**Change in volume per atom and distance to the site's neighbours of point defects in crystals that contain sulfur**

Below are change in volume per atom and distance to the site's neighbours of 16 point defects in crystals that contain sulfur. All values were calculated in VASP 6.6.1 with PBE+D3(BJ).

```
crystal	crystal structure	defect	change in volume (%)	mean distance to neighbours (Å)
CuBiSCl2	Cmcm	25% Br	5.5	2.9123
HfMoS4	P-6m2	2.78% Bi	0.7	2.8900
Hf2Te2SeS	P3m1	Zr-doped, cell of 36 atoms	0.0	2.8699
PtSnSe3S	P3m1	Sb-doped, cell of 24 atoms	0.5	2.8662
Re2SeS3	Pm	Cl-doped, cell of 24 atoms	1.0	2.7817
HfSnTe2S2	P3m1	Ga-doped, −0.5% biaxial strain in the (0001) plane, cell of 24 atoms	-0.1	2.6767
HfSnS4	P-3m1	Se-doped, cell of 24 atoms	0.8	2.6704
ZrWSe2S2	P3m1	12.5% Cl	0.1	2.6170
VWSe2S2	P-6m2	Br-doped, cell of 24 atoms	0.2	2.6106
TiSn3Se4S4	P3m1	Al-doped, cell of 36 atoms	-2.4	2.5601
MoTeS	P-3m1	As-doped, −0.8% biaxial strain in the (0001) plane, cell of 24 atoms	-0.7	2.5233
TaWSeS3	P3m1	Nb-doped, cell of 24 atoms	-0.1	2.4603
Hg3SeS2	C2	P-doped, cell of 24 atoms	-1.7	2.4320
Mo2SeS3	P3m1	F-doped, cell of 24 atoms	-0.9	2.2902
PtSnS4	P3m1	6.25% N	-4.8	2.1525
WS2	P6_3/mmc	6.25% N, +3% biaxial strain in the (0001) plane	-0.6	2.0327
```

The change in volume per atom is largest for CuBiSCl2 with 25% Br (5.5 %) and smallest for PtSnS4 with 6.25% N (-4.8 %). In most cases a crystal with a larger distance to the site's neighbours also has a larger change in volume per atom. Zr-doped Hf2Te2SeS is an exception: its distance to the site's neighbours is larger than that of Se-doped HfSnS4 (2.8699 Å against 2.6704 Å), yet its change in volume per atom is smaller (0.0 % against 0.8 %). With distance to the site's neighbours values of 2.9123 Å and 2.8900 Å, CuBiSCl2 with 25% Br and HfMoS4 with 2.78% Bi are close, yet their change in volume per atom differs clearly: 5.5 % against 0.7 %.